# Calculated volume per atom, shear modulus and Debye temperature for crystals that contain silver

Here are 9 crystals that contain silver with their volume per atom, shear modulus and Debye temperature. The values were calculated with PW91, using SIESTA. The mean atomic mass is not a result of the calculations. It follows directly from the formula.

| crystal | volume per atom (Å³) | shear modulus (GPa) | mean atomic mass (u) | elastic Debye temperature (K) |
|---|---|---|---|---|
| CuAg5Sn2 (Pmm2) | 18.8 | 24 | 105.04 | 204.2 |
| KAgCl2 (P-3m1) | 26.5 | 7 | 54.47 | 157.2 |
| Ag2ReTcO8 (I-4) | 14.1 | 13 | 52.25 | 198.5 |
| LaAg (CsCl type) | 27.3 | 10 | 123.39 | 130.9 |
| LiLaAg2 (P4/mmm) | 23.1 | 18 | 90.40 | 194.6 |
| AgPt3 (Cu3Au type) | 16.0 | 57 | 173.28 | 237.7 |
| Al2CuAg (Imm2) | 15.4 | 37 | 56.34 | 333.3 |
| AlGaAg2Te4 (I-4) | 32.0 | 16 | 102.86 | 184.4 |
| MgAg (CsCl type) | 18.4 | 31 | 66.09 | 286.2 |

Of the crystals in the table, AgPt3 has the highest shear modulus (57 GPa) and KAgCl2 the lowest shear modulus (7 GPa). The shear modulus and the Debye temperature mostly move together in this table, with a higher shear modulus usually meaning a higher Debye temperature. The tendency does not hold for LaAg and KAgCl2. Although LaAg has a higher shear modulus (10 GPa against 7 GPa), its Debye temperature (130.9 K) is lower than that of KAgCl2 (157.2 K).

Keep in mind that PW91 tends to overestimate volumes a little, which makes the densities slightly too low.